The change in volume per atom, maximum atomic spin moment and maximum gap near the Fermi level shown below were not measured but calculated, with PBEsol in VASP, for 9 selenium-doped crystals.

| crystal | crystal structure | defect | change in volume (%) | max. spin moment of an atom (μB) | max. gap near the Fermi level (eV) |
|---|---|---|---|---|---|
| RbKIBr | P4/mmm | Se-doped, cell of 32 atoms | -1.067 | 0.490 | 3.2 |
| SiN2 | Pa-3 | Se-doped, cell of 24 atoms | 8.971 | 0.282 | 2.6 |
| LaBr3 | P6_3/m | Se-doped, cell of 24 atoms | 0.212 | 0.429 | 2.2 |
| CaCl2 | Pnnm | Se-doped, cell of 24 atoms | 1.469 | 0.507 | 3.5 |
| Na2HCl | R-3m | Se-doped, −0.8% biaxial strain in the (0001) plane, cell of 28 atoms | 1.675 | 0.453 | 3.4 |
| InP | zinc blende | Se-doped, cell of 32 atoms | 0.524 | 0.173 | 0.8 |
| GaN | wurtzite | Se-doped, cell of 36 atoms | 5.282 | 0.292 | 1.5 |
| BaBr2 | Pnma | Se-doped, cell of 24 atoms | -0.033 | 0.466 | 2.8 |
| Si5SnN8 | Pm | Se-doped, cell of 28 atoms | -0.181 | 0.274 | 0.7 |

Reading down the column, we find that the change in volume per atom is largest for Se-doped SiN2, at 8.971 %, and smallest for Se-doped RbKIBr, at -1.067 %. If we compare the change in volume per atom with the maximum atomic spin moment, no clear pattern appears in these data.